For 7 crystals that contain rubidium, the table gives the maximum atomic spin moment, formation energy and volume per atom as we calculate them with PBE+U, using VASP. We take the mean atomic mass from the formula, not from the calculations.

| crystal | structure | mean atomic mass (u) | max. spin moment of an atom (μB) | formation energy (eV/atom) | volume per atom (Å³) |
|---|---|---|---|---|---|
| Rb2HfCo3F12 | R-3m | 41.90 | 2.8 | -3.03 | 17.38 |
| Rb2MnOF4 | Cmcm | 39.73 | 2.8 | -2.60 | 18.82 |
| RbMn3NiO8 | C2/m | 33.61 | 3.2 | -1.75 | 15.65 |
| RbNa2Fe2F7 | I4/mmm | 31.34 | 3.8 | -2.77 | 14.79 |
| Cs2RbMn2F9 | P6_3/mmc | 45.15 | 4.0 | -2.89 | 19.15 |
| Rb4KFe3O6 | I-42d | 46.04 | 4.1 | -1.57 | 20.48 |
| Rb2MnSn2O6 | C222_1 | 50.84 | 4.6 | -1.93 | 20.48 |

We see mean atomic mass and volume per atom move together in most rows: a crystal with a higher mean atomic mass usually has a larger volume per atom. Rb2HfCo3F12 and Rb2MnOF4 go against this tendency: Rb2HfCo3F12 has the higher mean atomic mass (41.90 u against 39.73 u), yet its volume per atom is smaller, 17.38 Å³ against 18.82 Å³.